## Computed Drude plasma energy, basal-plane product of resistivity and mean free path and formation energy for crystals that contain carbon

For 8 crystals that contain carbon, the Drude plasma energy, basal-plane product of resistivity and mean free path and formation energy were calculated with PBE in VASP 6.6.1 and are given in the table. The mean atomic mass column is derived from the formula, not from the calculations.

\begin{tabular}{lrrrr}
\hline
crystal & Drude plasma energy (eV) & basal-plane product of resistivity and mean free path (×10⁻¹⁶ Ω m²) & formation energy (eV/atom) & mean atomic mass (u) \\
\hline
Ti2CN (R-3m) & 6.132 & 8.37 & -1.3477 & 30.44 \\
Zr2NbCN2 (P-3m1) & 5.810 & 9.96 & -1.2515 & 52.56 \\
Zr2HfC3 (I4/mmm) & 3.004 & 34.13 & -0.9516 & 66.16 \\
Hf2TiC3 (I4/mmm) & 3.172 & 29.89 & -0.9235 & 73.48 \\
TiTa2C3 (P-3m1) & 6.554 & 8.94 & -0.7644 & 74.30 \\
TiTaWC3 (I4mm) & 5.948 & 7.42 & -0.5159 & 74.78 \\
VWAsC (R3m) & 3.685 & 14.38 & -0.2236 & 80.43 \\
LuGa2Ni2C (I4/mmm) & 4.089 & 15.83 & -0.1991 & 73.97 \\
\hline
\end{tabular}

Among these crystals, the basal-plane product of resistivity and mean free path is largest for Zr2HfC3 (34.13 ×10⁻¹⁶ Ω m²) and smallest for TiTaWC3 (7.42 ×10⁻¹⁶ Ω m²). Crystals with a larger basal-plane product of resistivity and mean free path tend to have a lower Drude plasma energy. An exception appears when TiTa2C3 is compared with TiTaWC3. With a basal-plane product of resistivity and mean free path of 8.94 ×10⁻¹⁶ Ω m² against 7.42 ×10⁻¹⁶ Ω m², TiTa2C3 has the larger basal-plane product of resistivity and mean free path, while its Drude plasma energy (6.554 eV) is higher than that of TiTaWC3 (5.948 eV).